The values of maximum gap near the Fermi level and substitution energy in the table come from PBEsol calculations in the unnamed code on 10 palladium-doped crystals.

```json
[
  {"crystal": "Ag2BiO3", "crystal structure": "Pc", "defect": "Pd-doped, cell of 24 atoms", "max. gap near the Fermi level (eV)": 0.744, "substitution energy (eV)": -0.8},
  {"crystal": "Cu2O", "crystal structure": "Pn-3m", "defect": "Pd-doped, cell of 24 atoms", "max. gap near the Fermi level (eV)": 0.209, "substitution energy (eV)": 0.5},
  {"crystal": "BaSi2", "crystal structure": "Pnma", "defect": "Pd-doped, cell of 24 atoms", "max. gap near the Fermi level (eV)": 0.341, "substitution energy (eV)": 0.6},
  {"crystal": "CuSbS2", "crystal structure": "Pnma", "defect": "Pd-doped, cell of 32 atoms", "max. gap near the Fermi level (eV)": 0.388, "substitution energy (eV)": 0.7},
  {"crystal": "ZnS", "crystal structure": "zinc blende", "defect": "Pd-doped, cell of 32 atoms", "max. gap near the Fermi level (eV)": 1.315, "substitution energy (eV)": 2.7},
  {"crystal": "TiO2", "crystal structure": "I4_1/amd", "defect": "Pd-doped, cell of 30 atoms", "max. gap near the Fermi level (eV)": 1.649, "substitution energy (eV)": 9.1},
  {"crystal": "CaF2", "crystal structure": "fluorite", "defect": "Pd-doped, cell of 24 atoms", "max. gap near the Fermi level (eV)": 3.433, "substitution energy (eV)": 9.5},
  {"crystal": "ZrO2", "crystal structure": "P4_2/nmc", "defect": "Pd-doped, cell of 48 atoms", "max. gap near the Fermi level (eV)": 1.880, "substitution energy (eV)": 10.4},
  {"crystal": "Ta2O5", "crystal structure": "Cmmm", "defect": "Pd-doped, cell of 28 atoms", "max. gap near the Fermi level (eV)": 0.945, "substitution energy (eV)": 10.9},
  {"crystal": "SiO2", "crystal structure": "P3_221", "defect": "Pd-doped, cell of 54 atoms", "max. gap near the Fermi level (eV)": 3.361, "substitution energy (eV)": 11.2}
]
```

Where the substitution energy is higher, the maximum gap near the Fermi level is usually larger too. One exception involves Pd-doped BaSi2 and Pd-doped Ag2BiO3. The substitution energy of Pd-doped BaSi2 is higher (0.6 eV against -0.8 eV), but its maximum gap near the Fermi level is smaller (0.341 eV against 0.744 eV).

The energies given are for neutral defects and for exchange of atoms with the pure elements.